## Computed volume per atom and band gap for crystals of space group Cm

Listed here are volume per atom and band gap for 9 crystals of space group Cm. The values were obtained from calculations with PBE+D3(BJ) in GPAW.

| crystal | volume per atom (Å³) | band gap (eV) |
|---|---|---|
| TaW3S8 | 17.54 | 0.00 |
| ReMoTe2S2 | 19.84 | 0.00 |
| NbAsS4 | 19.96 | 0.00 |
| Pt2SnSe5S | 21.26 | 0.00 |
| HfPtSe3S | 21.75 | 0.30 |
| HfSn3Se3S5 | 23.53 | 0.36 |
| ZrHf3Se7S | 23.97 | 0.24 |
| Sc2Bi2Te3S3 | 26.80 | 0.78 |
| InCuI3Br | 31.66 | 0.18 |

In general, the volume per atom is larger where the band gap is larger. An exception is seen for HfSn3Se3S5 and InCuI3Br: HfSn3Se3S5 has the larger band gap of the two (0.36 eV against 0.18 eV), yet its volume per atom is smaller (23.53 Å³ against 31.66 Å³).

The band gaps from PBE+D3(BJ) are usually smaller than the measured values.